### Table: mean nearest-neighbour distance and electron affinity of films that contain copper

Below are 10 films that contain copper. For each one, the table gives mean nearest-neighbour distance and electron affinity. The values come from r2SCAN calculations in the unnamed plane-wave code.

| crystal | crystal structure | film | mean nearest-neighbour distance (Å) | electron affinity (eV) |
|---|---|---|---|---|
| CuWO4(010) | P2/c | 11.0 Å | 1.843 | 7.31 |
| Cu2GeSe3(010) | Cc | 11.9 Å | 2.370 | 4.59 |
| Al2CuAgTe4(100) | I-42m | 6.1 Å | 2.525 | 4.39 |
| SrCu2O3(100) | Cmmm | 3.9 Å | 1.935 | 4.37 |
| HfCu2Se3(110) | C2/m | 3.7 Å | 2.360 | 4.32 |
| CaCu2O3(100) | Pmmn | 8.1 Å | 1.914 | 3.84 |
| AlCuO2(10-10) | P6_3/mmc | 7.4 Å | 1.847 | 3.10 |
| CaCuP(11-20) | P6_3/mmc | 4.0 Å | 2.402 | 2.69 |
| LaInCu2O4(010) | C2/m | 9.1 Å | 1.913 | 2.39 |
| Cs2CuAuO2(010) | C2/m | 11.6 Å | 2.219 | 1.16 |

Mean nearest-neighbour distance does not tell us much about electron affinity here. There is no clear pattern. The largest electron affinity in the table belongs to CuWO4(010). The smallest belongs to Cs2CuAuO2(010). CuWO4(010) and AlCuO2(10-10) have nearly the same mean nearest-neighbour distance: 1.843 Å and 1.847 Å. Their electron affinity differs clearly: 7.31 eV against 3.10 eV.